# Calculated density of states near the Fermi level and Fermi velocity for crystals with the zinc-blende structure

r2SCAN calculations in GPAW 26.7.0 supplied the density of states near the Fermi level and Fermi velocity of the 12 crystals with the zinc-blende structure in the following table. Before these calculations, all structures were relaxed with PBEsol. Unlike the other quantities, the mean atomic mass requires no calculation beyond the formula.

| crystal | mean atomic mass (u) | DOS within 0.2 eV of the Fermi level (states/eV per atom) | mean Fermi velocity (×10⁵ m/s) |
|---|---|---|---|
| FeN | 34.9 | 0.5 | 4.1 |
| NiSb | 90.2 | 0.8 | 7.3 |
| NbN | 53.5 | 0.7 | 3.9 |
| PtGe | 133.9 | 0.4 | 9.9 |
| NiO | 37.3 | 0.7 | 2.1 |
| ZrAs | 83.1 | 0.6 | 5.0 |
| WP | 107.4 | 1.3 | 3.6 |
| PtSi | 111.6 | 0.4 | 10.0 |
| NbC | 52.5 | 0.4 | 6.0 |
| SnP | 74.8 | 1.0 | 4.8 |
| TaC | 96.5 | 0.3 | 7.6 |
| MoC | 54.0 | 0.6 | 4.0 |

Of the crystals in the table, WP has the highest density of states near the Fermi level, at 1.3 states/eV per atom, and TaC the lowest, at 0.3 states/eV per atom. On the whole, the Fermi velocity is lower where the density of states near the Fermi level is higher. A departure from this is found for NiSb and FeN. Although the density of states near the Fermi level of NiSb is higher (0.8 states/eV per atom versus 0.5 states/eV per atom), its Fermi velocity is higher (7.3 ×10⁵ m/s versus 4.1 ×10⁵ m/s). The same holds for SnP relative to NbN. Its density of states near the Fermi level is higher (1.0 states/eV per atom against 0.7 states/eV per atom), while its Fermi velocity is higher (4.8 ×10⁵ m/s against 3.9 ×10⁵ m/s).